The table below lists the density of states near the Fermi level and minimum optical phonon frequency of 14 crystals of space group P4/nmm that contain germanium, which I calculated with PBEsol in VASP 6.6.1. I have included the mean atomic mass, but it was not calculated in the same sense as the other columns. It comes from the formula alone.

\begin{tabular}{lrrr}
\hline
crystal & mean atomic mass (u) & DOS within 0.2 eV of the Fermi level (states/eV per atom) & min. optical phonon at Γ (cm⁻¹) \\
\hline
NiRuGe & 77 & 1.2 & 93.10 \\
NiIrGe & 108 & 0.9 & 67.27 \\
PdIrGe & 124 & 0.7 & 35.70 \\
ZrNiGe2 & 74 & 0.6 & 99.40 \\
MnInGe & 81 & 0.6 & 77.87 \\
MnZnGe & 64 & 0.6 & 101.13 \\
TiVGe & 57 & 0.5 & 124.92 \\
ZrCoGe2 & 74 & 0.5 & 99.04 \\
ZrPtGe2 & 108 & 0.5 & 79.51 \\
VSiGe & 51 & 0.4 & 158.08 \\
Cu2Ge & 67 & 0.4 & 78.03 \\
Mg2Ge & 40 & 0.3 & 102.59 \\
NiPtGe & 109 & 0.2 & 72.77 \\
MoSiGe & 66 & 0.1 & 154.51 \\
\hline
\end{tabular}

On the whole, crystals with a higher minimum optical phonon frequency have a lower mean atomic mass, though the rule is not strict. Not every pair fits. For NiRuGe and Cu2Ge the minimum optical phonon frequency is 93.10 cm⁻¹ and 78.03 cm⁻¹, the mean atomic mass 77 u and 67 u, so NiRuGe has the higher mean atomic mass in spite of its higher minimum optical phonon frequency. Likewise, MoSiGe has a higher minimum optical phonon frequency than Mg2Ge, at 154.51 cm⁻¹ compared with 102.59 cm⁻¹, while its mean atomic mass, 66 u, is higher than that of Mg2Ge, which is 40 u.